For 9 crystals that contain hafnium, the density, band gap and volume per atom below were calculated with AM05 in SIESTA. The mean atomic mass is not a calculated result but follows from the formula.

| crystal | density (g/cm³) | band gap (eV) | volume per atom (Å³) | mean atomic mass (u) |
|---|---|---|---|---|
| Sr2ZrHfO6 (Amm2) | 6.4 | 3.5 | 14.00 | 54.09 |
| HfTi2NbN4 (P2/m) | 8.6 | 0.0 | 10.16 | 52.89 |
| BaSrHf2O6 (P4/mmm) | 8.0 | 3.6 | 14.10 | 67.79 |
| HfAu (CsCl type) | 16.5 | 0.0 | 18.84 | 187.73 |
| HfS (WC type) | 10.5 | 0.0 | 16.63 | 105.28 |
| HfWO5 (I4mm) | 5.5 | 1.4 | 19.12 | 63.19 |
| Ba2ZrHfO6 (Fm-3m) | 7.3 | 3.2 | 14.58 | 64.04 |
| ZrHf3N2 (Amm2) | 11.9 | 0.0 | 15.26 | 109.12 |
| YHfTi2 (Pmm2) | 7.1 | 0.0 | 21.26 | 90.78 |

HfAu has the highest density in the table (16.5 g/cm³), and HfWO5 has the lowest (5.5 g/cm³). As a rule, a higher density goes with a higher mean atomic mass in this table. Compare HfTi2NbN4 and YHfTi2: the density is 8.6 g/cm³ against 7.1 g/cm³, the mean atomic mass 52.89 u against 90.78 u, so HfTi2NbN4 combines a higher density with a mean atomic mass that is lower. Since density is mean atomic mass over volume per atom, YHfTi2 is less dense than HfTi2NbN4 when its larger volume per atom (21.26 Å³ against 10.16 Å³) outweighs its heavier atoms, which is the case here.